Computed density, maximum zone-centre phonon frequency without LO shift and effective electron mass across crystals that contain tin

Using Quantum ESPRESSO 7.5 with PBEsol, we obtained the density, maximum zone-centre phonon frequency without LO shift and effective electron mass of 6 crystals that contain tin, listed below. We list the mean atomic mass for reference. It follows from the formula.

| crystal | mean atomic mass (u) | density (g/cm³) | max. phonon at Γ, no LO shift (cm⁻¹) | electron mass (mₑ) |
|---|---|---|---|---|
| SnC (P6_3mc) | 65.36 | 6.782 | 648.3 | 0.1 |
| GeSn3O8 (P2/m) | 46.40 | 6.709 | 757.3 | 0.2 |
| BaSrTiSnO6 (Pmm2) | 48.75 | 6.199 | 760.1 | 0.6 |
| SnO2 (P4_2/nmc) | 50.24 | 7.315 | 706.1 | 0.1 |
| CdSnS2 (R3m) | 73.81 | 4.337 | 278.9 | 0.5 |
| HfSn3O8 (I-42m) | 55.22 | 8.089 | 716.7 | 0.2 |

The mean atomic mass and the maximum zone-centre phonon frequency without LO shift broadly move in opposite directions: where the mean atomic mass is higher, the maximum zone-centre phonon frequency without LO shift is mostly lower. An exception appears for BaSrTiSnO6 and GeSn3O8, where BaSrTiSnO6 has the higher mean atomic mass (48.75 u against 46.40 u) but a higher maximum zone-centre phonon frequency without LO shift (760.1 cm⁻¹ against 757.3 cm⁻¹). At the two ends of the maximum zone-centre phonon frequency without LO shift range sit BaSrTiSnO6, with 760.1 cm⁻¹, and CdSnS2, with 278.9 cm⁻¹.